The following table gives the density of states near the Fermi level and net spin moment per atom for 14 crystals that contain iron. The values are results of RPBE calculations run in VASP 6.6.1. The geometries were not optimized with the present method. They had been relaxed with PBEsol in advance.

| crystal | structure | DOS within 0.2 eV of the Fermi level (states/eV per atom) | net moment per atom (μB) |
|---|---|---|---|
| FeCo6Pt | P4/mmm | 1.12 | 1.6 |
| FeNi | P4/mmm | 0.60 | 1.6 |
| FeCo2Ni2 | C2/m | 1.03 | 1.4 |
| FeCoNiPt | Pmmm | 0.67 | 1.4 |
| HfFe2 | cubic Laves | 0.70 | 1.0 |
| ZrFe2 | cubic Laves | 0.77 | 1.0 |
| YFe2 | cubic Laves | 0.97 | 1.0 |
| FeNi6Pt | P4/mmm | 1.21 | 0.8 |
| FePd6Pt | P4/mmm | 1.12 | 0.6 |
| HfFe2W | P4/mmm | 0.77 | 0.5 |
| Ti4FeCoIr2 | R-3m | 0.62 | 0.3 |
| La2FeSnS6 | Fm-3m | 0.63 | 0.2 |
| KBaFe4As4 | C2/m | 0.72 | 0.2 |
| Ti4FeNiIr2 | R-3m | 0.79 | 0.0 |

A comparison of group means shows that the 4 crystals that contain cobalt average 1.2 μB in net spin moment per atom, and the others 0.7 μB. No clear relation between net spin moment per atom and density of states near the Fermi level can be seen in this table.